### Ionisation energy, electron affinity and minimum direct gap of films with (110) faces

The table below holds the ionisation energy, electron affinity and minimum direct gap for 8 films with (110) faces. All values are computed with LDA in SIESTA. All structures come from an earlier relaxation with PBEsol, and I used them as they were.

| crystal | crystal structure | film | ionisation energy (eV) | electron affinity (eV) | minimum direct gap (eV) |
|---|---|---|---|---|---|
| RbAuO(110) | I4/mmm | 20.9 Å | 3.385 | 1.91 | 1.50 |
| ScInN2(110) | P4/mmm | 9.1 Å | 4.069 | 3.92 | 0.58 |
| GaSb(110) | zinc blende | 8.6 Å | 4.621 | 4.08 | 0.99 |
| GaAlN2(110) | P4/mmm | 14.5 Å | 4.671 | 4.09 | 1.22 |
| BeTe(110) | zinc blende | 9.9 Å | 5.523 | 3.93 | 2.46 |
| Mg2Si3GeN6(110) | – | 10 Å, Ge at the surface | 5.667 | 3.58 | 2.45 |
| SiO2(110) | rutile | 11.8 Å | 8.282 | 4.46 | 3.83 |
| MgF2(110) | rutile | 16.4 Å | 9.047 | 3.36 | 5.72 |

Crystals with a larger minimum direct gap mostly have a higher ionisation energy as well. Compare RbAuO(110) with GaSb(110). With 1.50 eV against 0.99 eV, RbAuO(110) has a larger minimum direct gap, yet its ionisation energy of 3.385 eV is lower than the 4.621 eV of GaSb(110). Of all the crystals here, MgF2(110) has the largest minimum direct gap (5.72 eV) and ScInN2(110) the smallest minimum direct gap (0.58 eV). I split the table into the 3 crystals that contain nitrogen and the others. The mean minimum direct gap is 1.42 eV for the first group and 2.90 eV for the second.